### Screening of crystals that contain selenium by volume per atom, formation energy and band gap

Here are 11 crystals that contain selenium with their volume per atom, formation energy and band gap. Every value was computed with r2SCAN, and the runs were done in GPAW.

```
crystal             volume per atom (Å³)  formation energy (eV/atom)  band gap (eV)
Li8SeS3 (Pm-3m)                     16.2                       −1.48           3.60
Zn3SeS2 (P6_3mc)                    20.5                       −0.94           2.22
NaTiCu3Se4 (P-43m)                  22.5                       −0.80           1.57
Zn4TeSeS2 (Pm)                      22.3                       −0.81           1.53
Na2HgSe2 (I4/mmm)                   29.6                       −0.88           1.45
Zn3PbSe2S2 (Cmm2)                   23.7                       −0.72           1.13
ZnCd3Se3S (Amm2)                    26.2                       −0.77           1.01
HfTiSe4 (P2_1/m)                    22.0                       −1.28           0.61
ZnSe3C (R-3c)                       20.4                        0.19           0.27
Ge8Se5S3 (C2/m)                     21.0                       −0.15           0.00
Cu3Se2 (P4mm)                       16.9                       −0.14           0.00
```

On the whole, the formation energy and the band gap run against each other: where the formation energy is higher, the band gap tends to be smaller. An exception to this trend shows up with NaTiCu3Se4 and HfTiSe4. Although NaTiCu3Se4 has the higher formation energy of the two (−0.80 eV/atom against −1.28 eV/atom), its band gap is larger, at 1.57 eV against 0.61 eV.